### Crystals with the rock-salt structure: Debye temperature and lattice parameter a

The table lists the Debye temperature and lattice parameter a of 12 crystals with the rock-salt structure, calculated with PBE in CP2K.

```
crystal,elastic Debye temperature (K),a (Å)
TaC,583.3,4.4595
GaN,677.0,4.2848
NbGe,334.4,5.2764
LaSb,224.3,6.5590
WC,513.1,4.3669
HfAs,293.8,5.4217
LaBi,186.0,6.6700
CdO,332.9,4.7892
VC,965.8,4.1551
ScN,870.7,4.5127
LaP,328.8,6.0637
CaS,455.6,5.7325
```

Of the crystals in the table, VC has the highest Debye temperature (965.8 K) and LaBi the lowest Debye temperature (186.0 K). With some exceptions, the crystals with a larger lattice parameter a are those with a lower Debye temperature. ScN and WC do not follow this trend. ScN has the larger lattice parameter a (4.5127 Å against 4.3669 Å), but its Debye temperature is higher (870.7 K against 513.1 K). Averaged over the 3 crystals that contain lanthanum, the Debye temperature is 246.4 K, while the other crystals give a mean of 558.5 K.